The density, formation energy and volume per atom of crystals that contain copper

What follows is a table of 7 crystals that contain copper with their density, formation energy and volume per atom, each value calculated with PBEsol in the unnamed code.

```
crystal,density (g/cm³),formation energy (eV/atom),volume per atom (Å³)
NiCu2Ir (Cm),13.15,0.0980,11.9
Cu5Ir (C2/m),11.84,0.0666,11.9
CuAuTe2 (R-3m),10.00,0.0042,21.4
TlCu2BSe4 (I-4),6.64,-0.1312,20.6
Sr2NiCuAs2 (P-6m2),5.81,-0.8010,21.3
Cu2ICl (P3m1),5.36,-0.2996,22.4
CuScO2 (P6_3/mmc),4.65,-2.4148,12.5
```

The formation energy follows the density fairly well, in the sense that crystals whose density is higher mostly have a higher formation energy too. Sr2NiCuAs2 and Cu2ICl go against the trend. With a density of 5.81 g/cm³, Sr2NiCuAs2 lies above Cu2ICl at 5.36 g/cm³, while its formation energy is lower, at -0.8010 eV/atom against -0.2996 eV/atom. NiCu2Ir comes out with the highest formation energy in the table (0.0980 eV/atom), and CuScO2 with the lowest formation energy (-2.4148 eV/atom).